For 13 crystals that contain caesium, the volume per atom and effective electron mass were calculated with PBE using CP2K 2026.2 and are given below.

```
crystal       structure  volume per atom (Å³)  electron mass (mₑ)
CsAu3AsCl          P3m1                 33.30               0.190
CsK3Pt2C4          P3m1                 26.38               0.303
CsAlSO             Imma                 24.65               0.338
CsSrICl2           P4mm                 44.11               0.383
Cs2KAsI6          Fm-3m                 49.52               0.393
Cs2CdHgF6         Fm-3m                 19.89               0.396
Cs2GaTlBr3F3        R3m                 29.98               0.402
Cs2SnBr6          Fm-3m                 39.45               0.426
CsCu2Cl3           Cmcm                 29.12               0.447
CsPbIF2            Pmmm                 32.97               0.478
Cs2SnCl6          Fm-3m                 34.44               0.679
CsLiTeO4            I-4                 21.82               0.873
Cs2PtBr3Cl3         R3m                 35.82               0.887
```

A plot of the volume per atom against the effective electron mass would show no clear trend for this set. For Cs2KAsI6 and Cs2CdHgF6, the effective electron mass is 0.393 mₑ and 0.396 mₑ, nearly the same, whereas the volume per atom is 49.52 Å³ and 19.89 Å³. Of the crystals in the table, 3 contain iodine. Their mean volume per atom is 42.20 Å³, while the others average 29.48 Å³.

Because PBE usually yields volumes slightly above the measured ones, the resulting densities are slightly underestimated.